**The density and effective hole mass of crystals of four elements**

The following table lists 7 crystals of four elements together with their density and effective hole mass, values that were obtained from LAK calculations carried out in VASP 6.6.1.

| crystal | density (g/cm³) | hole mass (mₑ) |
|---|---|---|
| ScAl2B3N6 (P31m) | 3.3 | 1.62 |
| AlBAsN (P3m1) | 4.2 | 0.31 |
| SrTiAl2O6 (R32) | 4.6 | 1.38 |
| Li2Al3AgTe6 (P31m) | 4.8 | 0.40 |
| Al2Ga3InN6 (P31m) | 5.4 | 0.55 |
| YGaIn4N6 (P3) | 6.2 | 0.50 |
| ThHfSi2O8 (I-4m2) | 6.7 | 1.27 |

Within this set, ThHfSi2O8 has the highest density, at 6.7 g/cm³, whereas ScAl2B3N6 has the lowest density, at 3.3 g/cm³. The effective hole mass offers little guidance as to the density here, since the two show no clear connection across the table.